# Lattice parameter a and onset of strong absorption of crystals with the rock-salt structure

r2SCAN calculations in VASP 6.6.1 gave the lattice parameter a and onset of strong absorption listed here for 7 crystals with the rock-salt structure.

| crystal | a (Å) | onset of absorption above 10 per μm (eV) |
|---|---|---|
| MgO | 4.20 | 6.402 |
| MgSe | 5.46 | 4.283 |
| CdS | 5.46 | 2.978 |
| ZnS | 5.06 | 2.936 |
| CdO | 4.72 | 2.268 |
| PbSe | 6.18 | 1.688 |
| SnTe | 6.38 | 0.733 |

The lattice parameter a mostly falls as the onset of strong absorption rises: a higher onset of strong absorption tends to come with a smaller lattice parameter a. MgSe goes against this: its onset of strong absorption is higher than that of CdO (4.283 eV against 2.268 eV), yet its lattice parameter a is larger (5.46 Å against 4.72 Å).